**Computed density of states near the Fermi level, surface energy, mean nearest-neighbour distance and work function for a set of films with (10-11) faces**

For 7 films with (10-11) faces, the density of states near the Fermi level, surface energy, mean nearest-neighbour distance and work function were determined by calculation. The method was r2SCAN and the code was the unnamed code.

| crystal | crystal structure | film | DOS within 0.2 eV of the Fermi level (states/eV per atom) | surface energy (J/m²) | mean nearest-neighbour distance (Å) | work function (eV) |
|---|---|---|---|---|---|---|
| Ba2Sr7(10-11) | P-3m1 | 10.5 Å | 1.53 | 0.4 | 4.1048 | 2.5 |
| AlGa8Ni6(10-11) | R-3 | 11.1 Å | 0.41 | 1.8 | 2.3783 | 4.6 |
| NbB2(10-11) | P6/mmm | 16.6 Å | 0.27 | 1.8 | 1.9777 | 4.4 |
| Ti3Sn(10-11) | P6_3/mmc | 6.9 Å | 1.32 | 2.0 | 2.7063 | 3.5 |
| Zr3O2(10-11) | R-3c | 9.2 Å | 0.55 | 1.8 | 2.1890 | 2.9 |
| AgSnBi(10-11) | R-3m | 11.5 Å | 0.40 | 0.5 | 2.8749 | 4.4 |
| VB2(10-11) | P6/mmm | 11.7 Å | 0.34 | 2.1 | 1.8838 | 4.7 |

In broad terms, the work function tends to be smaller where the density of states near the Fermi level is higher. Comparing AlGa8Ni6(10-11) with NbB2(10-11) illustrates a departure from the trend. With a density of states near the Fermi level of 0.41 states/eV per atom against 0.27 states/eV per atom, AlGa8Ni6(10-11) might be expected to follow the pattern, yet its work function of 4.6 eV is larger than the 4.4 eV found for NbB2(10-11). Of the crystals considered, VB2(10-11) has the largest work function, at 4.7 eV, whereas Ba2Sr7(10-11) has the smallest, at 2.5 eV.